Table of minimum direct gaps: crystals that contain selenium

For 11 crystals that contain selenium I calculated the minimum direct gaps with PBE+D3(BJ), using Quantum ESPRESSO. The results are in the table. The geometries come from an earlier relaxation with PBEsol. Mean atomic mass is taken from the formula and is not an output of the runs.

```
crystal      structure  minimum direct gap (eV)  mean atomic mass (u)
Cd2HgSeS2         P3m1                     0.18                  94.8
AlGaIn2Se6          Cm                     0.87                  80.0
AlCuSe2          I-42d                     0.99                  62.1
Cd4Pb2Se3S3       P3m1                     1.17                  99.8
MgCd2Se3         I-4m2                     1.18                  81.0
MgZn2CdSe4          Pm                     1.32                  72.9
Ga2CdSe4           I-4                     1.46                  81.1
NaBiSeS            R3m                     1.51                  85.8
MgZn3Se2S2        P3m1                     1.59                  55.3
SiSe2           P3_221                     1.64                  62.0
Cs2HgSe2          Pbam                     1.99                 124.9
```

Set side by side, the mean atomic masses and minimum direct gaps of these crystals show no clear pattern. Of all entries, Cs2HgSe2 comes out with the largest minimum direct gap (1.99 eV). The smallest minimum direct gap is that of Cd2HgSeS2, at 0.18 eV.

Whether every crystal here can actually be made is not something these calculations show. Some are only known on paper.